### Calculated density, mean nearest-neighbour distance and formation energy for crystals that contain titanium

Let us work through a set of 12 crystals that contain titanium. Their density, mean nearest-neighbour distance and formation energy were calculated with VASP 6.6.1 at the MS-B86bl level and are listed below. Note the difference in kind here: the mean atomic mass comes from the formula alone, not from the calculations.

```json
[
  {"crystal": "TiCu7", "structure": "Fm-3m", "density (g/cm³)": 8.360, "mean nearest-neighbour distance (Å)": 2.5863, "mean atomic mass (u)": 61.59, "formation energy (eV/atom)": 0.073},
  {"crystal": "Ti2PtSi2", "structure": "P4/mbm", "density (g/cm³)": 7.817, "mean nearest-neighbour distance (Å)": 2.4545, "mean atomic mass (u)": 69.40, "formation energy (eV/atom)": -0.910},
  {"crystal": "Ti2IrSi2", "structure": "P4/mbm", "density (g/cm³)": 7.812, "mean nearest-neighbour distance (Å)": 2.4616, "mean atomic mass (u)": 68.82, "formation energy (eV/atom)": -0.897},
  {"crystal": "Ba2HfTiO6", "structure": "Fm-3m", "density (g/cm³)": 7.187, "mean nearest-neighbour distance (Å)": 2.1939, "mean atomic mass (u)": 59.70, "formation energy (eV/atom)": -3.172},
  {"crystal": "Ti3Cu4", "structure": "I4/mmm", "density (g/cm³)": 6.856, "mean nearest-neighbour distance (Å)": 2.5755, "mean atomic mass (u)": 56.83, "formation energy (eV/atom)": -0.163},
  {"crystal": "Ba2ZrTiO6", "structure": "Fm-3m", "density (g/cm³)": 6.047, "mean nearest-neighbour distance (Å)": 2.1975, "mean atomic mass (u)": 50.97, "formation energy (eV/atom)": -3.142},
  {"crystal": "TiN", "structure": "WC type", "density (g/cm³)": 5.176, "mean nearest-neighbour distance (Å)": 2.1584, "mean atomic mass (u)": 30.94, "formation energy (eV/atom)": -1.315},
  {"crystal": "TiN", "structure": "P6_3/mmc", "density (g/cm³)": 4.546, "mean nearest-neighbour distance (Å)": 2.0304, "mean atomic mass (u)": 30.94, "formation energy (eV/atom)": -1.506},
  {"crystal": "SrTiO3", "structure": "R-3", "density (g/cm³)": 4.462, "mean nearest-neighbour distance (Å)": 2.0307, "mean atomic mass (u)": 36.70, "formation energy (eV/atom)": -2.976},
  {"crystal": "Ti2AlN", "structure": "R-3m", "density (g/cm³)": 4.243, "mean nearest-neighbour distance (Å)": 2.2806, "mean atomic mass (u)": 34.18, "formation energy (eV/atom)": -1.075},
  {"crystal": "SrCaTi2O6", "structure": "R3", "density (g/cm³)": 4.065, "mean nearest-neighbour distance (Å)": 2.0129, "mean atomic mass (u)": 31.94, "formation energy (eV/atom)": -3.008},
  {"crystal": "CaTiO3", "structure": "R-3", "density (g/cm³)": 3.602, "mean nearest-neighbour distance (Å)": 1.9918, "mean atomic mass (u)": 27.19, "formation energy (eV/atom)": -3.041}
]
```

The density ranges from 3.602 g/cm³ for CaTiO3 up to 8.360 g/cm³ for TiCu7. As a rule, density and mean atomic mass move together in this table. A higher density tends to come with a higher mean atomic mass, though not in every case. A departure from this is found for TiN (WC type) and Ti2AlN. Although the density of TiN (WC type) is higher (5.176 g/cm³ versus 4.243 g/cm³), its mean atomic mass is lower (30.94 u versus 34.18 u). The reason Ti2AlN is less dense than TiN (WC type), despite its heavier atoms, is the volume per atom, 13.4 Å³ for Ti2AlN against 9.9 Å³ for TiN (WC type). The mean density is 4.655 g/cm³ for the 3 crystals that contain nitrogen and 6.245 g/cm³ for those that do not.